Calculated lattice parameter c, mean nearest-neighbour distance and density for 8 crystals of space group I-42d that contain sulfur are tabulated here. Method: PET-MAD-S 1.6, program: UPET 0.3.1. Mean atomic mass comes from the formula alone, not from the calculations.

\begin{tabular}{lrrrr}
\hline
crystal & c (Å) & mean nearest-neighbour distance (Å) & mean atomic mass (u) & density (g/cm³) \\
\hline
SiS2 & 8.717 & 2.140 & 31 & 2.3 \\
GeS2 & 9.099 & 2.230 & 46 & 3.1 \\
AlCuS2 & 10.452 & 2.276 & 39 & 3.5 \\
SnS2 & 10.202 & 2.409 & 61 & 3.6 \\
AlAgS2 & 10.321 & 2.338 & 50 & 3.9 \\
La2CdS4 & 9.037 & 2.729 & 74 & 5.2 \\
AlAuS2 & 10.475 & 2.330 & 72 & 5.7 \\
Hg2TeS & 12.458 & 2.651 & 140 & 7.6 \\
\hline
\end{tabular}

The lattice parameter c and the density tend to rise together, with some exceptions. The comparison between AlCuS2 and La2CdS4 breaks the pattern. The lattice parameter c is 10.452 Å for AlCuS2 and 9.037 Å for La2CdS4, but the density of AlCuS2, 3.5 g/cm³, is lower than the 5.2 g/cm³ found for La2CdS4. Hg2TeS has the largest lattice parameter c (12.458 Å), SiS2 the smallest (8.717 Å).